### The formation energy, density of states near the Fermi level, volume per atom and density of crystals that contain gold from calculation

Each row of the table is one of 6 crystals that contain gold. The columns give the formation energy, density of states near the Fermi level, volume per atom and density. All entries were obtained with SG4 in VASP.

| crystal | structure | formation energy (eV/atom) | DOS within 0.2 eV of the Fermi level (states/eV per atom) | volume per atom (Å³) | density (g/cm³) |
|---|---|---|---|---|---|
| HfAu7Pt | Imm2 | -0.22 | 0.5 | 17.00 | 19.0 |
| InAu2SnSb | P3m1 | -0.10 | 0.4 | 23.62 | 10.5 |
| InAu2PdSb | P3m1 | -0.09 | 0.4 | 21.02 | 11.6 |
| AlInAu6 | P4/mmm | -0.17 | 0.3 | 17.13 | 16.0 |
| CuAu7 | Fm-3m | 0.00 | 0.3 | 16.35 | 18.3 |
| CuAgAuSn | Pmmm | -0.05 | 0.3 | 16.85 | 12.0 |

No crystal in the table exceeds the volume per atom of InAu2SnSb, which is 23.62 Å³. None falls below that of CuAu7, which is 16.35 Å³. The volume per atom and the density tend to move in opposite directions. This holds for most entries. Compare HfAu7Pt with CuAu7. HfAu7Pt has the larger volume per atom of the two, 17.00 Å³ against 16.35 Å³. Its density is still higher, 19.0 g/cm³ against 18.3 g/cm³. This pair is an exception. Comparison: HfAu7Pt against CuAu7. The volume per atom is larger for HfAu7Pt. Its mean atomic mass is also larger, 194.71 u against 180.29 u. Density equals mean atomic mass divided by volume per atom. The mass difference is the reason HfAu7Pt is denser.